Listed are 17 crystals of space group Cm with their density and volume per atom, all computed at the PET-OMAD-S level in UPET. Not all of these crystals need be makeable. Calculations of this kind do not decide that, and some exist only on paper.

\begin{tabular}{lrr}
\hline
crystal & density (g/cm³) & volume per atom (Å³) \\
\hline
Y3Ga3In2N8 & 6.95 & 12.211 \\
Co2NiRuSi8 & 5.28 & 13.164 \\
Zn4S3O & 4.52 & 17.179 \\
Si4Ge3SnC2 & 4.53 & 17.337 \\
Ga4P3N & 4.51 & 17.747 \\
Al3SbPN & 3.74 & 18.335 \\
In3B3As2P4 & 4.81 & 18.721 \\
KNa3Ag8S6 & 5.30 & 20.244 \\
Mg5TeSe3S & 4.14 & 20.781 \\
AlGaAsP & 3.91 & 21.506 \\
Al3GaAs3P & 3.80 & 22.204 \\
Al2GaIn2As4P & 4.69 & 24.236 \\
Si2Sn & 3.98 & 24.350 \\
Al3Ga2Sb2As3 & 4.55 & 25.156 \\
GaInAs2 & 5.47 & 25.376 \\
AlGa4Sb5 & 5.30 & 28.639 \\
GeSn3Pb3 & 7.01 & 35.538 \\
\hline
\end{tabular}

The volume per atom shows no clear dependence on the density in these data. Mean atomic mass in u, divided by volume per atom in Å³ and multiplied by 1.6605, gives the density in g/cm³.